Calculated density and shear modulus for crystals that contain tungsten

Here we compare 18 crystals that contain tungsten. We calculate their density and shear modulus with PET-OMat-S, using UPET.

<table>
<tr><th>crystal</th><th>density (g/cm³)</th><th>shear modulus (GPa)</th></tr>
<tr><td>Ta3Nb3W2 (Pmmm)</td><td>13.99</td><td>32</td></tr>
<tr><td>HfWSiC (R3m)</td><td>11.65</td><td>37</td></tr>
<tr><td>W2Mo4Si3 (C2)</td><td>8.59</td><td>41</td></tr>
<tr><td>Ba2MnWO6 (Fm-3m)</td><td>6.99</td><td>61</td></tr>
<tr><td>PdWGe (P-62m)</td><td>12.99</td><td>72</td></tr>
<tr><td>TiNi2WSi4 (P2/m)</td><td>7.17</td><td>74</td></tr>
<tr><td>TiWSiC (Pmm2)</td><td>8.46</td><td>74</td></tr>
<tr><td>TaNb4W8Mo (Amm2)</td><td>14.96</td><td>89</td></tr>
<tr><td>CoIrW3Mo3 (R3)</td><td>14.87</td><td>100</td></tr>
<tr><td>NbCrW2As2 (P4mm)</td><td>11.57</td><td>101</td></tr>
<tr><td>TaW3 (Ama2)</td><td>17.96</td><td>102</td></tr>
<tr><td>Co2W (cubic Laves)</td><td>13.91</td><td>120</td></tr>
<tr><td>WMoSi2Ge2 (Cmm2)</td><td>9.19</td><td>138</td></tr>
<tr><td>TaNbWC3 (P-62c)</td><td>11.49</td><td>139</td></tr>
<tr><td>W2MoSi6 (Immm)</td><td>8.55</td><td>160</td></tr>
<tr><td>Ir3Ru3W2 (P-6m2)</td><td>17.87</td><td>179</td></tr>
<tr><td>WMo3N4 (P3m1)</td><td>10.80</td><td>205</td></tr>
<tr><td>TaWB4 (P-6m2)</td><td>11.85</td><td>207</td></tr>
</table>

Of all entries, TaW3 shows the highest density (17.96 g/cm³), while Ba2MnWO6 shows the lowest density (6.99 g/cm³). In this table, the shear modulus and the density show no clear relation. If we take the 6 crystals that contain silicon, their density averages 8.94 g/cm³. The rest average 13.27 g/cm³.